# Table of density, maximum zone-centre phonon frequency without LO shift and minimum optical phonon frequency: crystals that contain mercury

For this sheet I ran PBE calculations in VASP 6.6.1 on 10 crystals that contain mercury. The table gives the resulting density, maximum zone-centre phonon frequency without LO shift and minimum optical phonon frequency.

| crystal | density (g/cm³) | max. phonon at Γ, no LO shift (cm⁻¹) | min. optical phonon at Γ (cm⁻¹) |
|---|---|---|---|
| ZnHg2Te2S (P3m1) | 6.704 | 237 | 19.20 |
| Mg2HgSe3 (P-3m1) | 6.046 | 288 | −43.15 |
| Mg2HgAsP (P3m1) | 5.522 | 272 | 84.87 |
| Cd4Hg2Se5S (P3m1) | 5.991 | 243 | 18.76 |
| Hg5Te3Se2 (R3m) | 7.444 | 151 | 15.67 |
| HgSiPN (P3m1) | 6.401 | 914 | 63.16 |
| MgZnHgTe3 (P3m1) | 5.551 | 253 | 22.48 |
| InHg (R-3m) | 9.579 | 106 | 46.83 |
| CdHg2Te3 (C2) | 7.270 | 172 | 16.20 |
| CaZn2HgS4 (P3m1) | 4.259 | 345 | 12.30 |

I find the highest density for InHg (9.579 g/cm³) and the lowest for CaZn2HgS4 (4.259 g/cm³). Crystals with a higher maximum zone-centre phonon frequency without LO shift mostly have a lower density. I note an exception in HgSiPN and Mg2HgAsP: HgSiPN has the higher maximum zone-centre phonon frequency without LO shift (914 cm⁻¹, against 272 cm⁻¹ for Mg2HgAsP), while its density of 6.401 g/cm³ is higher than the 5.522 g/cm³ of Mg2HgAsP. In the table I list one phonon frequency as negative. That is how an imaginary frequency is written, and it means the structure is not stable in this form.